## Longitudinal speed of sound, minimum optical phonon frequency and Debye temperature of crystals of space group C2: calculated values

For 9 crystals of space group C2, the longitudinal speed of sound, minimum optical phonon frequency and Debye temperature were calculated with rigid-ion Morse, using LAMMPS, and are listed below.

```
crystal     longitudinal speed of sound (km/s)  min. optical phonon at Γ (cm⁻¹)  elastic Debye temperature (K)
ZrSi2GeO8                                2.574                             74.5                          255.1
Si2SnO6                                  3.471                            101.2                          274.5
Si3SnO8                                  3.541                             87.5                          344.8
Si3GeO8                                  4.349                             87.8                          445.3
Si2GeO6                                  4.842                            138.1                          442.6
SiSn3O8                                  6.452                             72.9                          474.5
ZrTiGe4O12                               6.708                            108.7                          521.3
Zr6TiGeO16                               8.146                             71.7                          656.6
Zr6SiGeO16                               8.461                             93.5                          677.8
```

The longitudinal speed of sound is highest for Zr6SiGeO16, at 8.461 km/s, and lowest for ZrSi2GeO8, at 2.574 km/s. In most cases, a higher longitudinal speed of sound goes with a higher Debye temperature. The tendency does not hold for Si2GeO6 compared with Si3GeO8. Although the longitudinal speed of sound of Si2GeO6 is higher, at 4.842 km/s against 4.349 km/s, its Debye temperature of 442.6 K is lower than the 445.3 K of Si3GeO8. Averaged over the 4 crystals that contain zirconium, the longitudinal speed of sound is 6.472 km/s. For the remaining crystals it is 4.531 km/s.